Films that contain niobium: surface energy, work function and mean nearest-neighbour distance

The table below lists the surface energy, work function and mean nearest-neighbour distance of 8 films that contain niobium, and every value in it was calculated with r2SCAN in the unnamed plane-wave code.

| crystal | crystal structure | film | surface energy (J/m²) | work function (eV) | mean nearest-neighbour distance (Å) |
|---|---|---|---|---|---|
| Nb3VC2(11-20) | P3m1 | 4.6 Å | 3.11 | 3.35 | 2.06 |
| Ta4NbC4(001) | I4/m | 6.7 Å | 1.90 | 3.51 | 2.14 |
| Nb4O5(001) | P4_2/nmc | 9.6 Å | 2.15 | 4.19 | 2.05 |
| YNbBe2Si2(11-20) | P-3m1 | 5.6 Å | 1.81 | 4.30 | 2.40 |
| Nb4WMo5(110) | P4/mmm | 9.0 Å | 2.80 | 4.43 | 2.70 |
| TaNb4Mo5(110) | P4/mmm | 9.0 Å | 2.75 | 4.51 | 2.72 |
| NbPS(001) | Immm | 6.0 Å | 1.47 | 5.24 | 2.45 |
| NbPt8(001) | I4/mmm | 5.9 Å | 2.31 | 5.27 | 2.71 |

The work function and the surface energy do not seem to follow each other in any clear way for the crystals listed.